Effective electron mass and density for a set of crystals that contain phosphorus

Given below are effective electron mass and density of 15 crystals that contain phosphorus, as calculated with r2SCAN+D4 using VASP.

| crystal | structure | electron mass (mₑ) | density (g/cm³) |
|---|---|---|---|
| AlGa3As3P | Amm2 | 0.108 | 4.664 |
| Al2SbP | P3m1 | 0.185 | 3.506 |
| Al4PN3 | Cm | 0.289 | 3.015 |
| BP | zinc blende | 0.301 | 3.013 |
| B2SbP | R3m | 0.305 | 4.930 |
| Al4As3P | Amm2 | 0.306 | 3.426 |
| AlP | zinc blende | 0.318 | 2.370 |
| Al5SbAs5P | Cm | 0.344 | 3.930 |
| B12AsP | R3m | 0.347 | 3.138 |
| Al2Ga3P5 | R3m | 0.360 | 3.448 |
| Ag3PO3 | R3c | 0.481 | 7.149 |
| MgSiP2 | Pna2_1 | 0.522 | 2.294 |
| BPO4 | I-4 | 0.558 | 2.823 |
| Ag6AsPO6 | R3 | 0.760 | 7.379 |
| P2O3 | Fd-3m | 2.693 | 2.206 |

At 2.693 mₑ, the effective electron mass of P2O3 is the largest in the table. The smallest is that of AlGa3As3P, at 0.108 mₑ. The effective electron mass and the density vary independently of each other in this set, as far as can be seen. The 4 crystals that contain oxygen have a mean effective electron mass of 1.123 mₑ, the others a mean of 0.308 mₑ.